Calculated formation energy, density and lattice parameter a are given for 7 crystals of space group I-4m2 that contain selenium. The calculations were done with AM05 in VASP. The mean atomic mass was not calculated here. It is given by the chemical formula alone.

| crystal | formation energy (eV/atom) | density (g/cm³) | a (Å) | mean atomic mass (u) |
|---|---|---|---|---|
| GeSb2Te2Se2 | -0.064 | 6.0 | 5.8267 | 104.18 |
| GeBi2Te2Se2 | -0.109 | 7.0 | 5.9582 | 129.10 |
| GeSb2Se4 | -0.170 | 5.9 | 5.6557 | 90.29 |
| Hg5Se2S3 | -0.171 | 7.7 | 4.2558 | 125.71 |
| Cd5Se2S3 | -0.577 | 5.1 | 4.2140 | 81.62 |
| Zn5Se2S3 | -0.713 | 4.7 | 3.8804 | 58.10 |
| Sc2GeTe2Se2 | -0.963 | 5.3 | 5.6088 | 82.24 |

At the top of the range in lattice parameter a stands GeBi2Te2Se2, with 5.9582 Å. At the bottom stands Zn5Se2S3, with 3.8804 Å. When the crystals are compared, a higher mean atomic mass is usually matched by a larger lattice parameter a. Hg5Se2S3 is an exception. Its mean atomic mass is higher than that of GeSb2Se4 (125.71 u against 90.29 u). Yet its lattice parameter a, 4.2558 Å, is smaller than that of GeSb2Se4, 5.6557 Å. A steady rise in lattice parameter a is seen down the group: Zn5Se2S3 3.8804 Å, Cd5Se2S3 4.2140 Å, Hg5Se2S3 4.2558 Å. Only one element is changed.